Listed below are the defect formation energy, maximum shift of a host atom, density of states near the Fermi level and outward shift of the neighbours of 11 point defects in crystals that contain germanium, as calculated with PBEsol in the unnamed plane-wave code.

<table>
<tr><th>crystal</th><th>crystal structure</th><th>defect</th><th>defect formation energy (eV)</th><th>max. shift of a host atom (Å)</th><th>DOS within 0.4 eV of the Fermi level (states/eV per atom)</th><th>mean outward shift of neighbours (Å)</th></tr>
<tr><td>Si2Ge7Sn5</td><td>R3m</td><td>Ge vacancy (site 4 of 7), cell of 41 atoms</td><td>0.699</td><td>0.649</td><td>0.217</td><td>-0.55</td></tr>
<tr><td>Si3GeSn</td><td>R3m</td><td>Ge vacancy (site 1 of 2), cell of 29 atoms</td><td>3.353</td><td>1.458</td><td>0.216</td><td>-0.53</td></tr>
<tr><td>Ge11Pb</td><td>P3m1</td><td>Ge vacancy (site 5 of 11), cell of 47 atoms</td><td>2.114</td><td>0.543</td><td>0.175</td><td>-0.28</td></tr>
<tr><td>Ba4Mg2In2Si3Ge</td><td>Fmm2</td><td>Ge-on-Mg antisite (next to 1 Ge and 2 Si), cell of 24 atoms</td><td>-0.435</td><td>0.331</td><td>0.409</td><td>-0.09</td></tr>
<tr><td>Zr5TaGe4</td><td>P4/m</td><td>Zr vacancy (6-fold site), cell of 29 atoms</td><td>3.929</td><td>0.176</td><td>0.639</td><td>-0.08</td></tr>
<tr><td>TiVSi2Ge2</td><td>F222</td><td>Ge vacancy, cell of 35 atoms</td><td>1.586</td><td>0.267</td><td>0.435</td><td>-0.08</td></tr>
<tr><td>Si6GeC5</td><td>Pmm2</td><td>C vacancy (site 3 of 3), cell of 47 atoms</td><td>3.418</td><td>0.341</td><td>0.077</td><td>-0.07</td></tr>
<tr><td>ScZrGa2Ge2</td><td>Amm2</td><td>Ga vacancy (site 1 of 2), cell of 35 atoms</td><td>1.046</td><td>0.136</td><td>0.426</td><td>-0.05</td></tr>
<tr><td>W2Si3Ge</td><td>Cmmm</td><td>Si vacancy (next to 2 Ge, 3 Si and 5 W), cell of 23 atoms</td><td>2.497</td><td>0.165</td><td>0.331</td><td>-0.03</td></tr>
<tr><td>Ta2W3Si5Ge5</td><td>Cm</td><td>Si vacancy (next to 3 Ge, 2 Si, 1 Ta and 4 W), cell of 44 atoms</td><td>2.486</td><td>0.166</td><td>0.274</td><td>-0.02</td></tr>
<tr><td>HfTiSi2Ge2</td><td>F222</td><td>Si vacancy, cell of 35 atoms</td><td>2.413</td><td>0.069</td><td>0.441</td><td>-0.02</td></tr>
</table>

Looking at the maximum shift of a host atom column, the values range from 0.069 Å for the Si vacancy in HfTiSi2Ge2 up to 1.458 Å for the Ge vacancy in Si3GeSn. The outward shift of the neighbours and the maximum shift of a host atom tend to move in opposite directions: where the outward shift of the neighbours is larger, the maximum shift of a host atom is usually smaller. This does not hold for the Si vacancy in Ta2W3Si5Ge5 and the Ga vacancy in ScZrGa2Ge2. The outward shift of the neighbours of the Si vacancy in Ta2W3Si5Ge5 is larger (-0.02 Å against -0.05 Å), but its maximum shift of a host atom of 0.166 Å is larger than the 0.136 Å of the Ga vacancy in ScZrGa2Ge2.